Below are the electron affinity, band gap and ionisation energy for 15 films that contain hafnium, calculated with PBE as implemented in Quantum ESPRESSO 7.5.

| crystal | crystal structure | film | electron affinity (eV) | band gap (eV) | ionisation energy (eV) |
|---|---|---|---|---|---|
| Li2HfN2(10-11) | P-3m1 | 7.5 Å | 2.343 | 0.97 | 3.317 |
| HfSiC2(11-20) | R3m | 8.3 Å | 3.012 | 0.74 | 3.752 |
| MgHfN2(110) | I-42d | 3.4 Å | 2.729 | 1.20 | 3.924 |
| Y2HfO5(001) | Cmcm | 10.9 Å | 1.326 | 3.06 | 4.388 |
| HfNF(100) | Pmn2_1 | 6.6 Å | 2.736 | 2.14 | 4.875 |
| Hf2S3O(001) | P2_1 | 13.1 Å | 3.836 | 1.54 | 5.375 |
| Hf2SN2(11-20) | P6_3/mmc | 3.6 Å | 4.258 | 1.38 | 5.638 |
| Sr2HfSnO6(100) | I4/m | 11.5 Å | 3.332 | 2.67 | 6.003 |
| HfTiO4(100) | C2/m | 15.4 Å | 3.775 | 2.25 | 6.027 |
| HfPbS3(010) | Pnma | 7.6 Å | 4.333 | 1.92 | 6.250 |
| HfSnO4(101) | I4_1/amd | 9.7 Å | 4.425 | 1.95 | 6.377 |
| Hf2SO3(100) | – | 10 Å, S at the surface | 4.543 | 2.07 | 6.612 |
| MgHf2O5(010) | Cmcm | 10.4 Å | 3.504 | 3.60 | 7.099 |
| HfSiO4(001) | I4_1/a | 7.9 Å | 2.737 | 4.68 | 7.422 |
| HfGeO4(001) | I4_1/a | 7.9 Å | 4.108 | 3.41 | 7.523 |

Crystals with a higher ionisation energy tend to have a larger band gap as well, though the trend is not strict. One pair that goes against the trend is HfPbS3(010) and Y2HfO5(001). The ionisation energy is 6.250 eV for HfPbS3(010) and 4.388 eV for Y2HfO5(001), while the band gap is 1.92 eV and 3.06 eV, so the band gap of HfPbS3(010) is smaller despite its higher ionisation energy. For the 9 crystals that contain oxygen, the mean ionisation energy is 6.314 eV. The rest of the table averages 4.626 eV.